**The density of states near the Fermi level and defect formation energy of hafnium vacancies in crystals that contain nitrogen**

In the table I have put together the density of states near the Fermi level and defect formation energy of 15 hafnium vacancies in crystals that contain nitrogen. I calculated every value myself in Quantum ESPRESSO 7.5 at the PBEsol level.

| crystal | crystal structure | defect | DOS within 0.4 eV of the Fermi level (states/eV per atom) | defect formation energy (eV) |
|---|---|---|---|---|
| Hf4CN2 | Cmme | Hf vacancy (next to 4 N), cell of 27 atoms | 0.39 | 2.850 |
| Hf4N3 | R3m | Hf vacancy (site 1 of 4), cell of 27 atoms | 0.39 | 3.474 |
| HfNbCN | P4/mmm | Hf vacancy, +1.5% biaxial strain in the (001) plane, cell of 31 atoms | 0.34 | 4.302 |
| Zr2HfTiN4 | R3m | Hf vacancy, cell of 31 atoms | 0.31 | 3.420 |
| ZrHfN2 | P4/mmm | Hf vacancy, −0.8% biaxial strain in the (001) plane, cell of 31 atoms | 0.29 | 2.874 |
| ZrHfTiN3 | I4mm | Hf vacancy, cell of 29 atoms | 0.29 | 3.045 |
| HfTi2CN2 | I4mm | Hf vacancy, cell of 29 atoms | 0.27 | 4.667 |
| HfNb3N4 | P-6m2 | Hf vacancy, cell of 31 atoms | 0.25 | 2.179 |
| Hf5CN4 | Immm | Hf vacancy (site 2 of 3), cell of 29 atoms | 0.23 | 4.071 |
| ZrHf2CN2 | Imm2 | Hf vacancy (site 1 of 2), cell of 29 atoms | 0.21 | 4.651 |
| HfTiCN | P4/mmm | Hf vacancy, −1% biaxial strain in the (001) plane, cell of 31 atoms | 0.21 | 5.382 |
| Hf4CN3 | Cmmm | Hf vacancy (next to 2 C and 4 N), cell of 31 atoms | 0.21 | 4.123 |
| Hf2CN | R-3m | Hf vacancy (next to 6 C), cell of 31 atoms | 0.19 | 7.958 |
| Hf3TiC2N2 | R3m | Hf vacancy (site 3 of 3), cell of 31 atoms | 0.18 | 5.762 |
| ZrHf7C4N4 | Fmm2 | Hf vacancy (site 4 of 5), cell of 31 atoms | 0.16 | 5.362 |

The defect formation energy ranges from 2.179 eV for the Hf vacancy in HfNb3N4 to 7.958 eV for the Hf vacancy in Hf2CN. In general I found that a higher defect formation energy goes together with a lower density of states near the Fermi level, but not in every case.

An example that breaks the pattern is the Hf vacancy in Hf4N3 compared with the Hf vacancy in HfNb3N4. Its defect formation energy (3.474 eV) is higher than that of the Hf vacancy in HfNb3N4 (2.179 eV), and still its density of states near the Fermi level (0.39 states/eV per atom) is higher than the 0.25 states/eV per atom of the Hf vacancy in HfNb3N4. The Hf vacancy in HfTi2CN2 is another exception: its defect formation energy is higher than that of the Hf vacancy in Hf4CN3 (4.667 eV against 4.123 eV), but its density of states near the Fermi level is higher (0.27 states/eV per atom against 0.21 states/eV per atom).

Here the defects carry no charge, and their energies assume that atoms are exchanged with the pure elements.